For 15 crystals that contain phosphorus, the density, formation energy and mean nearest-neighbour distance given here were calculated with LDA, using SIESTA 5.4.2. Densities from LDA are usually slightly too high, because the volumes it gives are slightly smaller than measured. The calculations say nothing about whether all of these crystals can be made. A number of them are known only in theory.

```
crystal      structure  density (g/cm³)  formation energy (eV/atom)  mean nearest-neighbour distance (Å)
NaSrP            P-62m              3.3                       -0.93                                 2.95
P3Se2S           P-3m1              4.4                        0.16                                 2.59
Mg3P2            Pn-3m              2.1                       -0.45                                 2.59
Li2PbAsP          P4mm              5.3                       -0.11                                 2.58
TaNbP2              Pc              9.1                       -1.09                                 2.50
Ga2In3AsP4         R3m              4.8                       -0.25                                 2.46
ZrZn4As2P2      P4/mmm              5.6                       -0.25                                 2.43
Ga4In4As3P5         P1              5.0                       -0.27                                 2.43
Ga4As3P            R3m              5.1                       -0.34                                 2.41
HfGeSn2P4           Cm              5.2                        0.00                                 2.40
Al3In2AsP4         R3m              3.7                       -0.41                                 2.40
SiPbP2            P3m1              4.9                        0.10                                 2.35
CuAu2PS4           I-4              6.8                       -0.15                                 2.21
Ga6AsP3N2           P1              5.1                       -0.47                                 2.09
Al2PN              R3m              2.8                       -0.89                                 2.02
```

In this table, the formation energy and the density show no clear relation to each other.